The formation energy, density of states near the Fermi level and volume per atom of crystals that contain zirconium

The table below lists the formation energy, density of states near the Fermi level and volume per atom of 6 crystals that contain zirconium, all calculated with PBEsol in Quantum ESPRESSO.

```
crystal,structure,formation energy (eV/atom),DOS within 0.2 eV of the Fermi level (states/eV per atom),volume per atom (Å³)
Zr2GeO6,I4/mmm,-2.63,0.050,10.353
Zr2HfNb2N5,R3m,-1.67,0.364,11.155
Zr2Hf2TiN5,Immm,-1.93,0.329,11.187
Zr3HfTiN5,Cm,-1.94,0.360,11.257
ZrTiSi4,F222,-0.63,0.350,15.067
ZrTe,zinc blende,-0.04,1.570,33.181
```

Of all the entries, Zr2GeO6 shows the smallest volume per atom and ZrTe the largest, with values of 10.353 Å³ and 33.181 Å³ respectively. Crystals with a higher formation energy tend to have a larger volume per atom as well, although the relation is not strict. Not every pair follows this rule. With -1.67 eV/atom against -1.94 eV/atom, Zr2HfNb2N5 has a higher formation energy than Zr3HfTiN5, but its volume per atom is smaller: 11.155 Å³ compared with 11.257 Å³. Grouping the table shows a difference in volume per atom: a mean of 11.200 Å³ for the 3 crystals that contain nitrogen, and 19.534 Å³ for the rest.